### Calculated energy above the bulk and density of states near the Fermi level for sheets that contain tellurium

Using Quantum ESPRESSO with PBE+D3(BJ), I calculated the energy above the bulk and density of states near the Fermi level of 12 sheets that contain tellurium, as listed below.

```
crystal             form  energy above the bulk (J/m²)  DOS within 0.2 eV of the Fermi level (states/eV per atom)
Tl2GePbTe2      2 layers                           0.4                                                       0.13
In3Te4      single layer                           0.5                                                       0.20
Sn2TeSeS2   single layer                           0.4                                                       0.20
As2TeC2         2 layers                           0.7                                                       0.22
ZnSiGe2Te2      2 layers                           0.7                                                       0.28
In2Te3          3 layers                           0.6                                                       0.33
SnTeS           2 layers                           0.4                                                       0.34
CuTe            2 layers                           0.7                                                       0.36
Ge2P2Te     single layer                           0.7                                                       0.37
CdGe2SnTe2  single layer                           0.7                                                       0.47
SiTe2           3 layers                           0.5                                                       0.47
La2TeI2     single layer                           0.3                                                       0.47
```

I could not see any clear link between the density of states near the Fermi level and the energy above the bulk in these results.